Effective hole mass and effective electron mass of crystals of space group P1: calculated values

The table below lists the effective hole mass and effective electron mass of 13 crystals of space group P1. All values were calculated with PBEsol in VASP.

| crystal | hole mass (mₑ) | electron mass (mₑ) |
|---|---|---|
| Al2GaInSb4 | 0.08 | 0.04 |
| ZnCd6HgSe8 | 0.12 | 0.04 |
| Al3GaIn8P12 | 0.19 | 0.10 |
| Zn10TeSe3S6 | 0.32 | 0.13 |
| GeSnSe3S | 0.38 | 0.22 |
| MgZnCdO3 | 0.52 | 0.17 |
| Pd4Te3SeS4 | 0.91 | 0.47 |
| Al3In2BN6 | 1.82 | 0.29 |
| AlGaB2N4 | 2.03 | 0.56 |
| WMo3O12 | 2.68 | 0.84 |
| LuYSiGeO7 | 2.73 | 0.45 |
| Li4Al3GaO8 | 3.48 | 0.46 |
| ScAl4Ga2InO12 | 4.41 | 0.34 |

On average, the effective electron mass is 0.11 mₑ for the 3 crystals that contain zinc and 0.38 mₑ for the others. The table shows a tendency for the effective hole mass to increase along with the effective electron mass, such that crystals with a larger effective electron mass mostly have a larger effective hole mass. A counterexample is provided by AlGaB2N4 and ScAl4Ga2InO12. With an effective electron mass of 0.56 mₑ, AlGaB2N4 exceeds the 0.34 mₑ of ScAl4Ga2InO12 in this respect, yet its effective hole mass is smaller: 2.03 mₑ, as opposed to 4.41 mₑ for ScAl4Ga2InO12.